Listed below are the minimum direct gaps of 15 crystals of space group Cmmm, as calculated with LDA (VWN) in FLEUR. For the crystal structures, a prior relaxation with PBE was used. The mean atomic mass is not a result of the calculations. It follows directly from the chemical formula.

\begin{tabular}{lrr}
\hline
crystal & minimum direct gap (eV) & mean atomic mass (u) \\
\hline
Ca3PbF8 & 4.962 & 39.95 \\
Mg3PbF8 & 3.773 & 36.01 \\
TiGeO4 & 1.085 & 30.75 \\
ZrGeO4 & 1.158 & 37.98 \\
SiGeO4 & 2.630 & 27.45 \\
ZrSiO4 & 1.284 & 30.55 \\
HfSnO4 & 2.008 & 60.20 \\
GeSn3O8 & 0.457 & 46.40 \\
MgZnO2 & 1.932 & 30.42 \\
SnSiO4 & 1.715 & 35.13 \\
ZrHfO4 & 3.474 & 55.62 \\
Ca3MgF8 & 6.195 & 24.71 \\
HfGeO4 & 1.362 & 52.52 \\
HfSiO4 & 1.699 & 45.10 \\
VAlO4 & 0.155 & 23.65 \\
\hline
\end{tabular}

The largest minimum direct gap in the table belongs to Ca3MgF8, at 6.195 eV, and the smallest to VAlO4, at 0.155 eV. As far as this table goes, mean atomic mass does not follow minimum direct gap in any clear way.

Of the entries, 12 contain oxygen. Their mean minimum direct gap is 1.580 eV, while the remaining crystals average 4.977 eV. A single element is replaced by the next heavier one from the same group in this series, and the minimum direct gap grows each time: TiGeO4 1.085 eV, ZrGeO4 1.158 eV, HfGeO4 1.362 eV.